Calculated densities of states near the Fermi level of crystals that contain tantalum

For 9 crystals that contain tantalum, densities of states near the Fermi level were computed. The method was PBE, and the program was CP2K. The table shows the results. Before these calculations, the structures had been relaxed with PBEsol. Unlike the other values, the mean atomic mass is fixed by the formula.

```
crystal	structure	mean atomic mass (u)	DOS within 0.2 eV of the Fermi level (states/eV per atom)
Ta3Ag	Pm-3n	162.7	1.45
TiTaW2Mo4	R-3m	122.5	0.61
TiTa	Pmmn	114.4	1.08
Zr3Ta2Al	R32	110.4	1.04
Li2Ta2Te3O3	R3	80.7	0.43
TaWSi4	Cmmm	79.5	0.23
BaTaO3	cubic perovskite	73.3	0.23
TaNb2N3	Cm	68.1	0.08
TaAl6W	P4/mmm	65.8	0.42
```

The density of states near the Fermi level is highest for Ta3Ag (1.45 states/eV per atom) and lowest for TaNb2N3 (0.08 states/eV per atom). Where the density of states near the Fermi level is higher, the mean atomic mass is mostly higher too. TaAl6W and TaWSi4 break the trend. The density of states near the Fermi level is higher for TaAl6W (0.42 states/eV per atom) than for TaWSi4 (0.23 states/eV per atom). The mean atomic mass is lower for TaAl6W (65.8 u) than for TaWSi4 (79.5 u).